We compute the minimum direct gaps of 9 crystals of space group P4/nmm with HSE06@PBE, using GPAW 26.7.0, and collect the results in the table below. The geometries stem from an earlier relaxation at the PBEsol level. We derive the mean atomic mass from each formula, independently of the calculations.

| crystal | mean atomic mass (u) | minimum direct gap (eV) |
|---|---|---|
| PbBrF | 102.0 | 3.43 |
| BaIF | 94.4 | 4.82 |
| PbClF | 87.2 | 4.52 |
| SrBrF | 62.2 | 6.41 |
| SrAgSF | 61.6 | 2.39 |
| WO3 | 58.0 | 2.21 |
| BaHCl | 57.9 | 4.31 |
| CaClF | 31.5 | 7.33 |
| LiBeP | 15.6 | 2.31 |

CaClF has the largest minimum direct gap in the table (7.33 eV), and WO3 has the smallest minimum direct gap (2.21 eV). No systematic connection between mean atomic mass and minimum direct gap appears in these data. With almost equal mean atomic mass, 62.2 u for SrBrF and 61.6 u for SrAgSF, the two crystals still differ clearly in minimum direct gap: 6.41 eV against 2.39 eV.